## Calculated Young's modulus and lattice parameter c of crystals of space group Amm2 that contain phosphorus

Using VASP 6.6.1 at the PBEsol level, we obtained the Young's modulus and lattice parameter c of 14 crystals of space group Amm2 that contain phosphorus, as listed below.

| crystal | Young's modulus (GPa) | c (Å) |
|---|---|---|
| VIn2PO8 | 115.9 | 8.27 |
| B4BiP3 | 267.5 | 9.55 |
| AlB3P4 | 236.7 | 9.68 |
| Al4P3N | 127.3 | 10.36 |
| Al2B2AsP3 | 174.4 | 10.54 |
| Ga4AsP3 | 125.8 | 10.98 |
| Al2Ga2As3P | 108.1 | 11.22 |
| Al2In2As3P | 86.2 | 11.65 |
| GaIn3As2P2 | 81.5 | 11.77 |
| Al2In2SbAs2P | 78.1 | 11.89 |
| Al4Sb3P | 80.5 | 11.99 |
| In4As3P | 70.2 | 12.07 |
| GaIn3Sb2P2 | 68.4 | 12.23 |
| Ga2In2Sb3P | 64.4 | 12.37 |

There is a clear tendency for the lattice parameter c to be smaller in crystals whose Young's modulus is higher. One departure from this trend involves Al2B2AsP3 and VIn2PO8: although the Young's modulus of Al2B2AsP3 is higher (174.4 GPa versus 115.9 GPa), its lattice parameter c, 10.54 Å, is larger than that of VIn2PO8, 8.27 Å.

Not all of these crystals are necessarily accessible, since calculations of this kind do not address whether they can be made, and some exist only on paper.